**Exercise: comparing band gap and effective electron mass across crystals of space group Amm2 that contain oxygen**

Here are 10 crystals of space group Amm2 that contain oxygen together with their band gap and effective electron mass. These values are calculated, not measured: the method is PBEsol, and the program is GPAW 26.7.0. The mean atomic mass listed here follows from the formula and does not depend on the calculations.

```
crystal       band gap (eV)  electron mass (mₑ)  mean atomic mass (u)
KScSn2O6              1.269               0.235                 41.75
KYSn2O6               1.526               0.229                 46.14
K3TaNb2O9             1.892               0.445                 41.87
HfTiSn2O6             1.919               0.958                 55.98
Rb2KTa3B2O12          2.636               0.538                 48.32
YNbPb2O6              2.704               0.433                 69.22
BaSi2PbO6             2.870               0.477                 49.67
BaCaZr2O6             3.354               0.734                 45.59
KHf2BiO6              3.522               1.063                 70.11
BaHf2PbO6             3.637               0.922                 79.75
```

The largest effective electron mass in the table belongs to KHf2BiO6 (1.063 mₑ). The smallest belongs to KYSn2O6 (0.229 mₑ). In most rows, the effective electron mass is larger when the band gap is larger. This is a tendency rather than a strict rule. An exception appears with BaSi2PbO6 and HfTiSn2O6. Although BaSi2PbO6 has the larger band gap (2.870 eV against 1.919 eV), its effective electron mass of 0.477 mₑ is smaller than the 0.958 mₑ of HfTiSn2O6. The mean effective electron mass is 0.981 mₑ for the 3 crystals that contain hafnium and 0.442 mₑ for those that do not. K3TaNb2O9 and HfTiSn2O6 have almost equal band gap, 1.892 eV and 1.919 eV. Their effective electron mass, however, is quite different, 0.445 mₑ for K3TaNb2O9 and 0.958 mₑ for HfTiSn2O6. With PBEsol, calculated band gaps usually come out smaller than the measured ones. Keep in mind that some of these crystals exist only on paper, and calculations of this kind cannot tell us whether all of them can be made.